**Calculated maximum gap near the Fermi level and maximum atomic spin moment for point defects in crystals that contain barium**

We calculated maximum gap near the Fermi level and maximum atomic spin moment for 6 point defects in crystals that contain barium with HISS, running the unnamed code. The values follow.

| crystal | crystal structure | defect | max. gap near the Fermi level (eV) | max. spin moment of an atom (μB) |
|---|---|---|---|---|
| BaO | NiAs type | Rb-doped, cell of 36 atoms | 4.52 | 0.082 |
| Ba2CuO2F | R-3m | Mg-doped, cell of 42 atoms | 3.09 | 0.045 |
| Ba2LaRuO6 | P-1 | Se-doped, cell of 40 atoms | 2.69 | 1.969 |
| BaTiO3 | Amm2 | 25% Cd | 2.32 | 0.822 |
| BaLaAlS4 | P2_1/m | Zr-doped, cell of 28 atoms | 1.66 | 0.625 |
| BaSi2 | Pnma | Mn-doped, cell of 24 atoms | 0.68 | 4.487 |

Where the maximum atomic spin moment is larger, the maximum gap near the Fermi level is mostly smaller. An exception is Se-doped Ba2LaRuO6. Its maximum atomic spin moment, 1.969 μB, is larger than that of Zr-doped BaLaAlS4, 0.625 μB, but its maximum gap near the Fermi level, 2.69 eV, is larger than the 1.66 eV of Zr-doped BaLaAlS4. The maximum gap near the Fermi level is largest for Rb-doped BaO and smallest for Mn-doped BaSi2.